The following table gathers 12 point defects in crystals that contain sulfur, together with their defect formation energy, maximum shift of a host atom and outward shift of the neighbours as calculated at the PET-OMat-S level in UPET 0.3.1.

```
crystal     crystal structure                                             defect  defect formation energy (eV)  max. shift of a host atom (Å)  mean outward shift of neighbours (Å)
Ga2TeS2                I4_1md                        S vacancy, cell of 29 atoms                         2.108                           1.00                                 0.039
Rb2MnS2                  Ibam                       Mn vacancy, cell of 29 atoms                         1.180                           0.62                                 0.332
SnSb2Te2S2               R-3m                       Sb vacancy, cell of 27 atoms                        −0.066                           0.45                                −0.246
Pb2SeS                   R-3m                Pb-on-Se antisite, cell of 28 atoms                         2.866                           0.08                                 0.066
TaS2                        –          S-on-Ta antisite, sheet, cell of 36 atoms                         1.431                           0.21                                 0.126
KLi2PS4                 I-42m                  S-on-P antisite, cell of 32 atoms                         3.535                           0.07                                 0.066
GeSn2Te2S                P3m1  Te-on-Sn antisite (3-fold site), cell of 24 atoms                         1.277                           0.44                                 0.356
Zn2TeS                   P3m1  Te-on-Zn antisite (site 6 of 6), cell of 36 atoms                         2.866                           0.31                                 0.261
Mn4Se7S                    R3        Mn vacancy (next to 6 Se), cell of 23 atoms                         1.624                           0.06                                 0.051
Pb4SeS3                 Pm-3m                       Se vacancy, cell of 31 atoms                         2.005                           0.10                                −0.103
MnGa2S4                   I-4  Mn-on-Ga antisite (site 1 of 2), cell of 35 atoms                         0.870                           0.06                                 0.051
CdHgS2                     Cm         Hg vacancy (site 2 of 3), cell of 35 atoms                         2.393                           0.17                                −0.142
```

Of all the crystals here, the S-on-P antisite in KLi2PS4 has the highest defect formation energy (3.535 eV), while the Sb vacancy in SnSb2Te2S2 has the lowest (−0.066 eV). For this set of crystals, the defect formation energy neither rises nor falls in any recognisable way with the maximum shift of a host atom. The defect energies are for neutral defects, with atoms exchanged with the pure elements.